For 10 point defects in crystals that contain arsenic, the change in volume per atom and distance to the site's neighbours were calculated in VASP with r2SCAN, and the table collects the results.

```
crystal	crystal structure	defect	change in volume (%)	mean distance to neighbours (Å)
SrCo2As2	I4/mmm	25% Si	-3.00	2.2378
Al5GaAs2P4	Cm	8.33% C	-2.88	2.0088
InAs	zinc blende	12.5% Mn	-2.28	2.5201
Ga3In2Sb4As	Cm	25% Ge	-0.50	2.6520
GaAlAs2	P2/m	Ge-doped, cell of 32 atoms	0.02	2.4547
Nb2AsP	Pc	Hf-doped, cell of 32 atoms	0.73	2.6269
AlGa2InAs4	Pm	Hg-doped, cell of 32 atoms	1.20	2.6197
Sr4As2O	I4/mmm	Sb-doped, cell of 35 atoms	1.32	3.4502
Al6SbAs4P	C222	12.5% Te	1.79	2.7018
In4SbAsP2	R3m	25% Sn	2.43	2.6804
```

The distance to the site's neighbours ranged from 2.0088 Å for Al5GaAs2P4 with 8.33% C to 3.4502 Å for Sb-doped Sr4As2O. Where the distance to the site's neighbours was larger, the change in volume per atom was usually larger too. This did not hold for Ga3In2Sb4As with 25% Ge and Hg-doped AlGa2InAs4. Ga3In2Sb4As with 25% Ge had a larger distance to the site's neighbours (2.6520 Å, against 2.6197 Å for Hg-doped AlGa2InAs4), and yet its change in volume per atom was smaller: −0.50 % against 1.20 %. Sb-doped Sr4As2O and In4SbAsP2 with 25% Sn likewise departed from the tendency. With 3.4502 Å, Sb-doped Sr4As2O had a larger distance to the site's neighbours than In4SbAsP2 with 25% Sn, which had 2.6804 Å, but the change in volume per atom of Sb-doped Sr4As2O (1.32 %) was smaller than that of In4SbAsP2 with 25% Sn (2.43 %). Ga3In2Sb4As with 25% Ge and In4SbAsP2 with 25% Sn had nearly the same distance to the site's neighbours, 2.6520 Å and 2.6804 Å, but clearly different change in volume per atom: −0.50 % against 2.43 %.